The following table gives the band gap, electron affinity and mean nearest-neighbour distance of 10 films that contain oxygen. Every value in it was calculated with r2SCAN+D3(BJ) in the unnamed plane-wave code.

| crystal | crystal structure | film | band gap (eV) | electron affinity (eV) | mean nearest-neighbour distance (Å) |
|---|---|---|---|---|---|
| BeO(101) | P4_2/mnm | 4.6 Å | 5.996 | 1.462 | 1.5166 |
| ZrO2(101) | P4_2/nmc | 8.8 Å | 4.198 | 2.869 | 2.0693 |
| LiNbO3(10-11) | R-3 | 17.3 Å | 4.152 | 3.550 | 1.9021 |
| LiTaO3(11-20) | R3c | 10.3 Å | 4.018 | 3.238 | 1.8863 |
| SrO2(100) | Cmcm | 10.3 Å | 3.017 | 1.252 | 1.8200 |
| ZrTiO4(100) | Pmma | 9.7 Å | 2.635 | 4.049 | 1.9394 |
| BaBiClO2(100) | Cmcm | 11.6 Å | 2.294 | 3.932 | 2.4318 |
| V2O5(100) | Pmmn | 8.8 Å | 1.725 | 5.693 | 1.6791 |
| Ag2SeO4(001) | Fddd | 6.3 Å | 1.586 | 5.300 | 1.8603 |
| Rh2O3(0001) | R-3c | 18.7 Å | 0.727 | 4.361 | 2.0002 |

A plot of mean nearest-neighbour distance against band gap for these crystals would show no clear trend. If we sort the table by mean nearest-neighbour distance, BeO(101) comes at one end with 1.5166 Å and BaBiClO2(100) at the other with 2.4318 Å.